This table gives band gap and mean nearest-neighbour distance for 6 crystals of space group P6_3/mmc that contain tellurium, all values calculated with LDA in Quantum ESPRESSO.

| crystal | band gap (eV) | mean nearest-neighbour distance (Å) |
|---|---|---|
| Na2Te | 0.977 | 3.095 |
| KCuTe | 0.738 | 2.841 |
| Cs2Te | 1.770 | 3.677 |
| KAuTe | 0.000 | 2.972 |
| Rb2Te | 1.432 | 3.538 |
| K2Te | 1.502 | 3.402 |

Crystals with a larger band gap generally have a larger mean nearest-neighbour distance. KCuTe departs from this: its band gap is larger than that of KAuTe (0.738 eV against 0.000 eV), yet its mean nearest-neighbour distance is smaller (2.841 Å against 2.972 Å). The largest mean nearest-neighbour distance, 3.677 Å, belongs to Cs2Te, the smallest, 2.841 Å, to KCuTe.